# Computed Young's modulus, Poisson's ratio and bulk modulus of crystals of the CsCl type

The table summarizes the Young's modulus, Poisson's ratio and bulk modulus computed for 7 crystals of the CsCl type, using the PET-OMat-S method as implemented in UPET.

| crystal | Young's modulus (GPa) | Poisson's ratio | bulk modulus (GPa) |
|---|---|---|---|
| HfPd | 53.45 | 0.44 | 147.5 |
| ZnCu | 90.42 | 0.37 | 114.7 |
| ZrZn | 102.61 | 0.34 | 104.4 |
| YAg | 73.20 | 0.31 | 63.9 |
| LaAg | 50.47 | 0.32 | 48.0 |
| CaAg | 37.25 | 0.33 | 36.3 |
| CeMg | 45.94 | 0.23 | 28.3 |

In most cases, the bulk modulus is higher where the Poisson's ratio is higher. One counterexample is found in CaAg, whose Poisson's ratio is higher than that of YAg (0.33 against 0.31) while its bulk modulus is lower (36.3 GPa against 63.9 GPa). The highest Poisson's ratio is found for HfPd (0.44), the lowest for CeMg (0.23).